### Crystals that contain tellurium, calculated volume per atom and longitudinal speed of sound

We calculated volume per atom and longitudinal speed of sound for 17 crystals that contain tellurium with MACE-MPA-0. MACE 0.3.16 was used for all runs. The results are listed below.

```
crystal               volume per atom (Å³)  longitudinal speed of sound (km/s)
In2TeSe (Pmn2_1)                    31.759                                 2.4
Bi2SbAs5Te6 (Pm)                    29.981                                 2.7
Hg8Te3Se2S3 (Pm)                    31.796                                 2.8
NaGa2AgTe4 (I-4)                    33.575                                 2.9
Li2HgSiTeSe3 (P1)                   26.728                                 3.0
AlCd2AgTe4 (P1)                     34.501                                 3.1
InAgTeSe (Pc)                       32.124                                 3.1
MnPbTe2 (C2/m)                      29.760                                 3.1
ZnHgTeSe (R3m)                      30.249                                 3.1
Cd4TeSe3 (P-43m)                    31.800                                 3.2
Mg2Pb2Te3Se (Pmmm)                  30.122                                 3.4
MgCdTe2 (P-3m1)                     27.874                                 3.4
Mn2TeSe (P-6m2)                     21.776                                 3.6
Ba2WTeO8 (I-4)                      17.749                                 4.0
Zn5CdTeS5 (P3m1)                    22.290                                 4.3
MgZn2TeS2 (Imm2)                    24.303                                 4.4
Zn3Be3TeSe3S2 (P31m)                20.390                                 5.0
```

Zn3Be3TeSe3S2 and In2TeSe mark the two ends of the longitudinal speed of sound range. The value is 5.0 km/s for Zn3Be3TeSe3S2 and 2.4 km/s for In2TeSe. A larger volume per atom tends to go with a lower longitudinal speed of sound. This is a tendency, not a strict rule. The tendency does not hold for AlCd2AgTe4 and Bi2SbAs5Te6. Here AlCd2AgTe4 has the larger volume per atom, 34.501 Å³ against 29.981 Å³, but a higher longitudinal speed of sound, 3.1 km/s against 2.7 km/s. Averaged over the 4 crystals that contain zinc, the longitudinal speed of sound is 4.2 km/s. Over the remaining crystals it is 3.1 km/s.